For 12 point defects in crystals that contain molybdenum, the defect formation energy, maximum shift of a host atom and outward shift of the neighbours were calculated with PBE+D3(BJ) in VASP 6.6.1. The values are given below.

```
crystal     crystal structure                                                                  defect  defect formation energy (eV)  max. shift of a host atom (Å)  mean outward shift of neighbours (Å)
WMoSe3S                  P3m1                                      S-on-Mo antisite, cell of 24 atoms                         5.588                          0.124                                   0.1
ZrMoS4                  P-6m2                                      S-on-Mo antisite, cell of 24 atoms                         4.715                          0.143                                   0.1
Mo2TeS3                  P3m1               S-on-Mo antisite (next to 3 S and 3 Te), cell of 24 atoms                         4.065                          0.116                                   0.1
NbW2MoS8                 Pmm2                        Mo-on-W antisite (site 2 of 2), cell of 24 atoms                        -0.194                          0.006                                   0.0
WMoSe2S2                   Pm               Mo-on-W antisite (next to 4 S and 2 Se), cell of 24 atoms                        -0.263                          0.006                                   0.0
ReWMo2S8                 Pmm2                       Re-on-Mo antisite (site 1 of 2), cell of 24 atoms                         1.581                          0.084                                   0.0
W3MoTe4Se4                 Cm                     W vacancy (next to 5 Se and 1 Te), cell of 23 atoms                         4.093                          0.497                                   0.0
Mo2SeS3                  P3m1                                      S-on-Se antisite, cell of 24 atoms                        -0.556                          0.020                                   0.0
MoS2                 P6_3/mmc  S vacancy, +0.75% biaxial strain in the (0001) plane, cell of 23 atoms                         1.889                          0.038                                   0.0
Mo4Te2Se5S                 Pm                       Se-on-Te antisite (site 2 of 2), cell of 24 atoms                        -0.762                          0.031                                   0.0
W3MoSe6S2                P3m1                        S-on-Se antisite (site 3 of 6), cell of 36 atoms                        -0.606                          0.034                                   0.0
TaMoSe4                 P-6m2                             Se vacancy (next to 3 Ta), cell of 23 atoms                         2.919                          0.137                                  -0.1
```

As a rule, the defect formation energy rises with the maximum shift of a host atom in this table. An exception is the S-on-Se antisite in W3MoSe6S2: its maximum shift of a host atom is larger than that of the Mo-on-W antisite in NbW2MoS8 (0.034 Å against 0.006 Å), yet its defect formation energy is lower (-0.606 eV against -0.194 eV). An exception is also observed between the Se-on-Te antisite in Mo4Te2Se5S and the Mo-on-W antisite in WMoSe2S2. With maximum shift of a host atom values of 0.031 Å and 0.006 Å, the larger maximum shift of a host atom belongs to the Se-on-Te antisite in Mo4Te2Se5S. However, the defect formation energy of the Se-on-Te antisite in Mo4Te2Se5S (-0.762 eV) is lower than that of the Mo-on-W antisite in WMoSe2S2 (-0.263 eV). Averaged over the 3 crystals that contain tellurium, the maximum shift of a host atom is 0.215 Å. Over the remaining crystals it is 0.066 Å.